### Table of net spin moment per atom, volume per atom and band gap for crystals that contain phosphorus

Calculated net spin moment per atom, volume per atom and band gap are given for 7 crystals that contain phosphorus. The calculations used optB88-vdW and were run in SIESTA.

| crystal | structure | net moment per atom (μB) | volume per atom (Å³) | band gap (eV) |
|---|---|---|---|---|
| MnPS3 | C2/m | 0.00 | 20.5 | 1.02 |
| CrPS4 | C2/m | 0.50 | 20.5 | 0.51 |
| Ni2P2Se3S3 | R3 | 0.00 | 20.5 | 0.47 |
| FePS3 | C2/m | 0.00 | 19.7 | 0.16 |
| MoPI | P-6m2 | 0.32 | 25.3 | 0.00 |
| Mn2PBr | P3m1 | 0.04 | 21.6 | 0.00 |
| CrPI | P-6m2 | 1.00 | 25.6 | 0.00 |

The 4 crystals that contain sulfur have a mean net spin moment per atom of 0.12 μB. For the others the mean is 0.45 μB. The volume per atom and the net spin moment per atom broadly rise together: a larger volume per atom usually comes with a larger net spin moment per atom. Mn2PBr and CrPS4 do not follow this tendency. Mn2PBr has the larger volume per atom (21.6 Å³ against 20.5 Å³), but its net spin moment per atom (0.04 μB) is smaller than that of CrPS4 (0.50 μB).